The table lists 11 sheets that contain platinum with their minimum direct gap and electron affinity, calculated with PBE+D3(BJ) in GPAW.

| crystal | form | minimum direct gap (eV) | electron affinity (eV) |
|---|---|---|---|
| NiPtO4 | single layer | 0.62 | 6.714 |
| PtO2 | 5 layers | 1.93 | 5.548 |
| Zr2PtSnS8 | single layer | 1.03 | 5.407 |
| PdPtS4 | 2 layers | 0.65 | 5.266 |
| Hf4PtSe2S8 | single layer | 0.89 | 4.986 |
| Pt3SnS8 | single layer | 1.67 | 4.827 |
| PtSn2Se4S2 | single layer | 1.21 | 4.681 |
| Pt2SnS6 | 2 layers | 1.46 | 4.676 |
| Pt3SnSe6S2 | 2 layers | 0.88 | 4.667 |
| HfPt3Se8 | single layer | 0.80 | 4.593 |
| PtSe2 | single layer | 1.54 | 4.319 |

The electron affinity does not follow the minimum direct gap in any clear way here. The largest minimum direct gap in the table is found for PtO2 (1.93 eV), the smallest for NiPtO4 (0.62 eV).